We report here the density and volume per atom of 9 crystals with the rock-salt structure, each calculated with SevenNet-0 in SevenNet.

| crystal | density (g/cm³) | volume per atom (Å³) |
|---|---|---|
| InP | 5.7 | 21.16 |
| ZrGe | 6.5 | 20.88 |
| NdSb | 6.7 | 32.91 |
| CeO | 8.4 | 15.47 |
| PbSe | 7.9 | 30.12 |
| SrTe | 4.7 | 38.07 |
| CeS | 6.2 | 23.00 |
| ThS | 9.4 | 23.27 |
| CdS | 5.7 | 20.87 |

Within this set, the density shows no evident dependence on the volume per atom. In terms of atomic quantities, the density equals the mean atomic mass over the volume per atom, and the product of this ratio, in u/Å³, with 1.6605 gives g/cm³.

Although their volumes per atom are almost equal, 23.00 Å³ for CeS and 23.27 Å³ for ThS, the densities differ markedly: 6.2 g/cm³ against 9.4 g/cm³. Of all entries, SrTe has the largest volume per atom (38.07 Å³) and CeO the smallest (15.47 Å³).